# Table of density and volume per atom for crystals of three elements

The table lists the density and volume per atom of 6 crystals of three elements, calculated with PET-MAD-S 1.6 in UPET.

\begin{tabular}{lrr}
\hline
crystal & density (g/cm³) & volume per atom (Å³) \\
\hline
ThYN2 (P4/mmm) & 9.1 & 15.974 \\
Nb2CN (P4/nmm) & 7.9 & 11.093 \\
Ga5CuSe8 (P-42m) & 5.2 & 23.985 \\
La2S2O (Pnma) & 5.1 & 23.304 \\
AlInAs2 (I-42d) & 4.8 & 25.473 \\
Ca2AsI (P3m1) & 3.4 & 34.414 \\
\hline
\end{tabular}

The largest volume per atom in the table belongs to Ca2AsI (34.414 Å³), the smallest to Nb2CN (11.093 Å³). Most crystals with a larger volume per atom show a lower density, although the pattern is not strict. The tendency does not hold for ThYN2 and Nb2CN. With 15.974 Å³ against 11.093 Å³, ThYN2 leads in volume per atom, while its density of 9.1 g/cm³ is higher than the 7.9 g/cm³ of Nb2CN.